### Films that contain mercury: electron affinity, minimum direct gap and surface energy

For 10 films that contain mercury I ran r2SCAN calculations in GPAW 26.7.0. The table shows the resulting electron affinity, minimum direct gap and surface energy.

| crystal | crystal structure | film | electron affinity (eV) | minimum direct gap (eV) | surface energy (J/m²) |
|---|---|---|---|---|---|
| HgP4(010) | P2_1/c | 10.4 Å | 4.4 | 0.70 | 0.724 |
| HgTe(10-10) | wurtzite | 8.0 Å | 4.1 | 1.01 | 0.120 |
| CdHgSeS(11-20) | R3m | 6.4 Å | 4.4 | 1.45 | 0.335 |
| ZnHgTeSe(11-20) | P3m1 | 8.6 Å | 4.2 | 1.47 | 0.202 |
| KHgS(001) | C2/m | 21.3 Å | 1.8 | 1.49 | 0.197 |
| MgHgTe2(11-20) | R3m | 9.2 Å | 3.9 | 1.70 | 0.262 |
| CdHgS2(100) | Pca2_1 | 3.6 Å | 4.0 | 1.73 | 0.264 |
| ZnHgS2(11-20) | R3m | 7.9 Å | 4.4 | 1.77 | 0.294 |
| MgHgSe2(11-20) | R3m | 8.6 Å | 4.3 | 1.80 | 0.348 |
| CdHg2Te3(11-20) | P3m1 | 4.6 Å | 3.5 | 1.81 | 0.160 |

As a rough trend, the entries with a larger electron affinity also have a higher surface energy. I'd point to HgTe(10-10) and KHgS(001) as one exception. The electron affinity is 4.1 eV for HgTe(10-10) and 1.8 eV for KHgS(001), while the surface energy is 0.120 J/m² for HgTe(10-10) and 0.197 J/m² for KHgS(001), so the surface energy of HgTe(10-10) is lower despite its larger electron affinity. I get the highest surface energy for HgP4(010), 0.724 J/m², and the lowest surface energy for HgTe(10-10), 0.120 J/m². The mean surface energy is 0.186 J/m² among the 4 crystals that contain tellurium, against 0.360 J/m² among those that don't.